Gathered in the table are 14 crystals of three elements, together with their minimum optical phonon frequency and mean nearest-neighbour distance as calculated with the unnamed plane-wave code using PBE.

```
crystal,structure,min. optical phonon at Γ (cm⁻¹),mean nearest-neighbour distance (Å)
InCuSe2,I-42d,56.80,2.50
Ge3Se2S,Immm,-121.10,2.77
TaW3O8,P2/m,90.62,1.99
HfNbC2,P4/mmm,185.74,2.28
MnNi6O8,Fm-3m,110.93,2.01
In3As2P,Imm2,52.43,2.62
ZnSiN2,Pna2_1,138.21,1.83
Zr4SeS7,R3m,55.11,2.58
Mn2HgSi,P4/mmm,77.00,2.56
SrMgCl4,Cmc2_1,31.60,2.59
InB3Sb4,R3m,12.85,2.37
TaPbS2,P6_3/mmc,15.85,2.61
Sc2Si2O7,C2/m,131.18,1.72
NiCu3Pt2,P-3m1,40.53,2.60
```

The mean nearest-neighbour distance spans the range from 1.72 Å for Sc2Si2O7 to 2.77 Å for Ge3Se2S. In most of these crystals a larger mean nearest-neighbour distance is matched by a lower minimum optical phonon frequency, although this holds as a tendency rather than a rule. One pair that goes against it is In3As2P and InB3Sb4. Although In3As2P has the larger mean nearest-neighbour distance, 2.62 Å compared with 2.37 Å, its minimum optical phonon frequency of 52.43 cm⁻¹ is higher than the 12.85 cm⁻¹ of InB3Sb4. In the table of phonon frequencies, negative values denote imaginary frequencies, and their presence indicates that the structure is not stable in this form.